**Films that contain magnesium: surface energy and band gap**

Here the surface energy and band gap of 14 films that contain magnesium are shown. Each value was calculated in VASP, with PBEsol as the method.

```
crystal          crystal structure    film  surface energy (J/m²)  band gap (eV)
SrMgSe2(110)                P4/mmm  14.8 Å                    0.2            1.0
NaMgAs(001)                 P4/nmm  14.2 Å                    0.3            1.0
Mg4TeSe3(010)                   Cm   4.3 Å                    0.4            3.0
MgCd3Se2S2(010)                 Cm   8.4 Å                    0.4            1.8
MgIn2Sb(010)                    Cm   8.2 Å                    0.4            0.0
Mg2Sn(111)            antifluorite  15.6 Å                    0.5            0.2
MgGaIn2(110)                 I-4m2   6.6 Å                    0.6            0.0
SrCaMg4(10-10)              P6_3mc  11.0 Å                    0.6            0.0
Mg2CdO3(100)                  C2/m  19.8 Å                    0.7            1.7
MgNb2O5(001)                  Cmcm   4.9 Å                    0.7            1.3
BaMgC2O6(11-20)               R-3m  10.1 Å                    0.8            3.8
LaMgAg2(110)               Heusler  10.1 Å                    0.9            0.0
Mg3ZnS4(11-20)                R-3m   5.5 Å                    1.1            0.4
MgZnCdO3(11-20)               P3m1   7.7 Å                    1.6            0.9
```

No clear relation between surface energy and band gap can be seen in this table. The highest surface energy in the table is found for MgZnCdO3(11-20) (1.6 J/m²), and the lowest surface energy for SrMgSe2(110) (0.2 J/m²). The 3 crystals that contain selenium have a mean surface energy of 0.3 J/m². For the others, a mean of 0.7 J/m² is found.